### Formation energy and density for a set of crystals that contain rhodium

The table below lists the formation energy and density of 6 crystals that contain rhodium, calculated with PBEsol in VASP.

```
crystal,formation energy (eV/atom),density (g/cm³)
Li2AlRhO4 (P-3m1),-1.8402,4.03
InCu3Rh2O6 (C2/m),-0.8569,6.88
CoRh2O4 (spinel),-0.7863,7.30
Al3CuPtRh (Pmmm),-0.4361,7.69
Co3NiRh (Imm2),0.0486,10.08
ThRh2 (cubic Laves),-0.7531,13.49
```

There is a general tendency for the density to be higher in crystals whose formation energy is higher. Al3CuPtRh and ThRh2 run against this tendency. Al3CuPtRh has the higher formation energy of the two (-0.4361 eV/atom against -0.7531 eV/atom), yet its density is lower (7.69 g/cm³ against 13.49 g/cm³). The 3 crystals that contain oxygen have a mean density of 6.07 g/cm³, the remaining ones a mean of 10.42 g/cm³.